Computed change in volume per atom and distance to the site's neighbours for a set of point defects in crystals that contain sulfur

For 12 point defects in crystals that contain sulfur, the change in volume per atom and distance to the site's neighbours were computed with MACE-MPA-0. The program used was MACE. The table summarises the results.

```
crystal    crystal structure                                                                defect  change in volume (%)  mean distance to neighbours (Å)
Cu3AsS4               Pmn2_1                                            Si-doped, cell of 32 atoms                 −1.00                           2.1728
InPS4                     C2  As-doped, +0.75% biaxial strain in the (100) plane, cell of 30 atoms                  1.02                           2.1925
FeS2                    Pnnm     Cl-doped, +2% biaxial strain in the (001) plane, cell of 24 atoms                  0.56                           2.3726
Cu2ZnSnS4                I-4                                            Pd-doped, cell of 32 atoms                 −0.06                           2.3952
MgZn3S4                   Pm                                            As-doped, cell of 32 atoms                  1.23                           2.4429
Nb3S2O2                   Pm                                                               12.5% P                  0.99                           2.4515
CdS                 wurtzite  P-doped, +0.75% biaxial strain in the (0001) plane, cell of 36 atoms                  0.21                           2.5018
Zn2SeS                  P3m1                                                              8.33% Sb                  0.91                           2.5645
LiTaS2              P6_3/mmc                                            Na-doped, cell of 32 atoms                  2.10                           2.6792
MgBe4Se4S               Imm2                                            Br-doped, cell of 50 atoms                  1.08                           2.6843
ZnHgSeS                  R3m                                                                25% Cl                  2.14                           2.7505
Al2S3                   R-3c                                             I-doped, cell of 30 atoms                  3.36                           2.8427
```

The table suggests a connection between distance to the site's neighbours and change in volume per atom. Crystals with a larger distance to the site's neighbours usually show a larger change in volume per atom as well. The trend does not hold for P-doped CdS and As-doped InPS4. Although the distance to the site's neighbours of P-doped CdS is larger (2.5018 Å compared with 2.1925 Å), its change in volume per atom of 0.21 % is smaller than the 1.02 % of As-doped InPS4. One more exception can be observed. Here Zn2SeS with 8.33% Sb shows a larger distance to the site's neighbours than As-doped MgZn3S4, with 2.5645 Å against 2.4429 Å, while the change in volume per atom of Zn2SeS with 8.33% Sb (0.91 %) is smaller than that of As-doped MgZn3S4 (1.23 %).